Runs in CP2K 2026.2 with PBE gave the work function and surface energy of the 10 films that contain silver listed in the table.

\begin{tabular}{lrrrr}
\hline
crystal & crystal structure & film & work function (eV) & surface energy (J/m²) \\
\hline
Hf4InAg(100) & C2/m & 5.8 Å & 3.82 & 2.8 \\
In2Ag(101) & I4/mcm & 13.4 Å & 3.96 & 0.4 \\
InAg3(111) & Cu3Au type & 14.7 Å & 4.33 & 0.6 \\
Ni3Ag2Sn2(001) & C2/m & 10.2 Å & 4.23 & 1.0 \\
AlCuAg(100) & I4mm & 14.2 Å & 4.09 & 1.2 \\
ScAg(110) & CsCl type & 7.2 Å & 3.46 & 1.1 \\
Al2AgPd(110) & Heusler & 11.1 Å & 4.63 & 0.8 \\
AgAu(11-20) & R-3m & 8.8 Å & 4.55 & 0.9 \\
KAg3Se2(100) & C2/m & 22.6 Å & 4.09 & 0.4 \\
CoAgO2(11-20) & P6\_3/mmc & 7.2 Å & 4.49 & 1.3 \\
\hline
\end{tabular}

The surface energy and the work function did not follow each other in any clear way here.